Below are 12 crystals that contain calcium with their minimum direct gap and volume per atom, each calculated with PBEsol using SIESTA 5.4.2.

| crystal | minimum direct gap (eV) | volume per atom (Å³) |
|---|---|---|
| CaCdF4 (R-3m) | 4.67 | 13.2 |
| BaCaZr2O6 (P4/mmm) | 3.44 | 14.2 |
| CaAg2S2 (P-3m1) | 0.92 | 20.1 |
| Ca2NCl (P-3m1) | 2.29 | 18.7 |
| CaSn2PbO6 (P4/mmm) | 1.84 | 13.6 |
| Ca2PbO4 (I4/mmm) | 1.48 | 15.3 |
| CaF2 (Pmc2_1) | 6.60 | 14.1 |
| Ca2ZnWO6 (I4/m) | 2.94 | 11.7 |
| CaLiAs (P-6m2) | 1.11 | 21.0 |
| CaZnO2 (P-4m2) | 1.83 | 12.6 |
| Ca2TaBiO6 (Pmm2) | 1.95 | 16.4 |
| CsCaBr3 (cubic perovskite) | 4.77 | 35.7 |

Knowing the volume per atom of a crystal here tells you little about its minimum direct gap. Of all the crystals listed, CaF2 has the largest minimum direct gap (6.60 eV) and CaAg2S2 the smallest (0.92 eV).